We calculated the volumes per atom for 6 crystals of two elements with OLYP in ABACUS. The results are given in the table. We obtained the mean atomic mass from the formula of each crystal, not from the calculations.

| crystal | volume per atom (Å³) | mean atomic mass (u) |
|---|---|---|
| BN (zinc blende) | 5.79 | 12.4 |
| GaP (zinc blende) | 21.25 | 50.3 |
| InP (zinc blende) | 26.91 | 72.9 |
| InAs (zinc blende) | 30.50 | 94.9 |
| PbTe (rock salt) | 36.94 | 167.4 |
| CdTe (zinc blende) | 38.15 | 120.0 |

At one end of the range stood CdTe, with a volume per atom of 38.15 Å³, the largest volume per atom in the table. At the other end stood BN, with 5.79 Å³. When the crystals were compared by volume per atom and by mean atomic mass, a larger volume per atom was mostly matched by a higher mean atomic mass. This did not hold for CdTe and PbTe. Although the volume per atom was larger for CdTe (38.15 Å³) than for PbTe (36.94 Å³), the mean atomic mass of CdTe (120.0 u) was lower than that of PbTe (167.4 u).